## Point defects in crystals that contain molybdenum: maximum atomic spin moment and distance to the site's neighbours

Listed below are 9 point defects in crystals that contain molybdenum together with their maximum atomic spin moment and distance to the site's neighbours. All values were calculated with r2SCAN using VASP.

| crystal | crystal structure | defect | max. spin moment of an atom (μB) | mean distance to neighbours (Å) |
|---|---|---|---|---|
| W2MoSe2S4 | – | 25% Fe, sheet | 2.41 | 2.359 |
| W3MoSi8 | Cmmm | Fe-doped, cell of 36 atoms | 1.95 | 2.578 |
| MoSi2 | P6_222 | Mn-doped, cell of 27 atoms | 1.69 | 2.569 |
| NiMoSi | half-Heusler | As-doped, cell of 24 atoms | 1.47 | 2.446 |
| NbCo6Mo | P-6m2 | Au-doped, cell of 24 atoms | 1.05 | 2.625 |
| MoSe2 | – | 14.3% V, sheet | 0.63 | 2.490 |
| MgMoO4 | P2/c | In-doped, cell of 24 atoms | 0.55 | 2.157 |
| WMoO6 | P4mm | 16.7% N | 0.49 | 1.799 |
| MoS2 | – | 7.14% I, sheet | 0.31 | 2.867 |

The distance to the site's neighbours cannot be told from the maximum atomic spin moment here, since no clear relation between the two is found. The distance to the site's neighbours of MoS2 with 7.14% I, 2.867 Å, is the largest value in the table. At the other end, 1.799 Å is obtained for WMoO6 with 16.7% N.